The lattice parameter a and density were calculated for 11 crystals with the bcc structure. The method is PBEsol+D3. The program is GPAW 26.7.0.

<table>
<tr><th>crystal</th><th>a (Å)</th><th>density (g/cm³)</th></tr>
<tr><td>Ti</td><td>3.16</td><td>5.05</td></tr>
<tr><td>Sb</td><td>3.71</td><td>7.92</td></tr>
<tr><td>Sn</td><td>3.70</td><td>7.80</td></tr>
<tr><td>Fe</td><td>2.78</td><td>8.65</td></tr>
<tr><td>Zn</td><td>3.01</td><td>7.94</td></tr>
<tr><td>Pb</td><td>3.86</td><td>12.00</td></tr>
<tr><td>Pd</td><td>3.06</td><td>12.38</td></tr>
<tr><td>Au</td><td>3.24</td><td>19.18</td></tr>
<tr><td>W</td><td>3.13</td><td>19.88</td></tr>
<tr><td>Ni</td><td>2.74</td><td>9.44</td></tr>
<tr><td>Ag</td><td>3.20</td><td>10.98</td></tr>
</table>

In this table, the lattice parameter a does not follow the density in any clear way.